## Table of bismuth-doped crystals with change in volume per atom, substitution energy and distance to the site's neighbours

This table covers 13 bismuth-doped crystals. It shows the change in volume per atom, substitution energy and distance to the site's neighbours of each. The values were computed with SevenNet-l3i5, using SevenNet.

| crystal | crystal structure | defect | change in volume (%) | substitution energy (eV) | mean distance to neighbours (Å) |
|---|---|---|---|---|---|
| PbTe | rock salt | Bi-doped, cell of 32 atoms | -0.104 | 0.495 | 3.223 |
| CdPbTe2 | R-3m | Bi-doped, cell of 28 atoms | -0.179 | 0.418 | 3.194 |
| ZnCdTe2 | P3m1 | Bi-doped, cell of 36 atoms | 0.895 | 1.194 | 3.022 |
| Ag2Se | P2_12_12_1 | Bi-doped, cell of 24 atoms | 5.014 | 0.645 | 3.018 |
| Nb3Sn | Pm-3n | Bi-doped, cell of 32 atoms | 0.392 | 0.909 | 3.018 |
| CaSe | rock salt | Bi-doped, cell of 32 atoms | 0.137 | 3.737 | 2.999 |
| Si2GeSn | P3m1 | Bi-doped, cell of 36 atoms | 0.947 | 0.673 | 2.703 |
| Nb2WCN2 | Amm2 | Bi-doped, cell of 30 atoms | 2.298 | 5.658 | 2.493 |
| BeSe | wurtzite | Bi-doped, −3% biaxial strain in the (0001) plane, cell of 36 atoms | 0.884 | 3.416 | 2.416 |
| Ge3Sn3N8 | R-3m | Bi-doped, cell of 28 atoms | 2.100 | 2.735 | 2.306 |
| Ti3NbO8 | Pmm2 | Bi-doped, cell of 24 atoms | 4.411 | 4.605 | 2.293 |
| ZrHfO4 | P-4m2 | Bi-doped, cell of 24 atoms | 2.327 | 7.433 | 2.227 |
| SiC | zinc blende | Bi-doped, cell of 54 atoms | 2.648 | 5.338 | 2.192 |

Crystals with a larger distance to the site's neighbours mostly have a smaller change in volume per atom. This is a tendency, not a strict rule. Bi-doped Ag2Se and Bi-doped Ge3Sn3N8 go against this tendency. Bi-doped Ag2Se has the larger distance to the site's neighbours, 3.018 Å against 2.306 Å. Yet its change in volume per atom is larger, 5.014 % against 2.100 %. Bi-doped Ge3Sn3N8 has a distance to the site's neighbours of 2.306 Å, and Bi-doped Ti3NbO8 one of 2.293 Å. These are nearly equal. The change in volume per atom is 2.100 % for Bi-doped Ge3Sn3N8 but 4.411 % for Bi-doped Ti3NbO8. Each defect is neutral. Its energy assumes that atoms come from or go to the pure elements.